For 9 crystals of space group R3m, the Poisson's ratio, elastic constant C13 and effective electron mass were calculated with PBE+D3(BJ), using VASP. The table collects the results.

```
crystal    Poisson's ratio  C13 (GPa)  electron mass (mₑ)
WS2                 0.2025       15.1               0.528
MoS2                0.2046       15.5               0.613
MoAsBr              0.2220       23.1               0.455
BiAsTeSe2           0.2380       27.8               0.118
BiSbTeSe2           0.2428       26.3               0.122
Bi2Te2Se            0.2486       27.9               0.102
CdSnS2              0.3315       16.1               0.568
Mg2PBr              0.3410       14.7               0.189
HgPbSe2             0.3967       14.8               0.994
```

The effective electron mass and the elastic constant C13 tend to move in opposite directions: a larger effective electron mass usually comes with a lower elastic constant C13. The tendency does not hold for MoS2 and Mg2PBr. The effective electron mass of MoS2 is larger (0.613 mₑ against 0.189 mₑ), but its elastic constant C13 is higher (15.5 GPa against 14.7 GPa). For the effective electron mass, the mean is 0.114 mₑ over the 3 crystals that contain tellurium and 0.558 mₑ over all others.